Results for crystals that contain zinc: density and volume per atom

Here we have 11 crystals that contain zinc. Their density and volume per atom were computed with PBE, using the unnamed plane-wave code. The mean atomic mass column is not a result of the calculations but follows from the formula.

| crystal | density (g/cm³) | volume per atom (Å³) | mean atomic mass (u) |
|---|---|---|---|
| ZnCd5Se6 (P-4m2) | 5.324 | 28.6 | 92 |
| Zn2S (P4/nmm) | 3.952 | 22.8 | 54 |
| ZnGe2 (cubic Laves) | 5.838 | 20.0 | 70 |
| Zn2SeS (P4/mmm) | 5.220 | 19.2 | 60 |
| MgZnO4 (F-43m) | 2.472 | 17.2 | 26 |
| Mn2Zn (antifluorite) | 5.807 | 16.7 | 58 |
| ZnO (I-43m) | 4.385 | 15.4 | 41 |
| ZnO (I4cm) | 4.897 | 13.8 | 41 |
| MgZn2O6 (Fm-3m) | 3.621 | 12.8 | 28 |
| Zn2C (antifluorite) | 6.708 | 11.8 | 48 |
| ZnH2 (Cmmm) | 4.139 | 9.0 | 22 |

At one end of the volume per atom range we find ZnCd5Se6 with 28.6 Å³, and at the other end ZnH2 with 9.0 Å³. As a rule, crystals with a higher mean atomic mass here also have a larger volume per atom, though not every pair follows it.

Look at Zn2C and MgZnO4 to see that the rule is not strict: Zn2C has a higher mean atomic mass (48 u against 26 u), but a smaller volume per atom (11.8 Å³ against 17.2 Å³). A further counterexample: Zn2SeS has a higher mean atomic mass than Zn2S, 60 u compared with 54 u, and still its volume per atom (19.2 Å³) is smaller than that of Zn2S (22.8 Å³).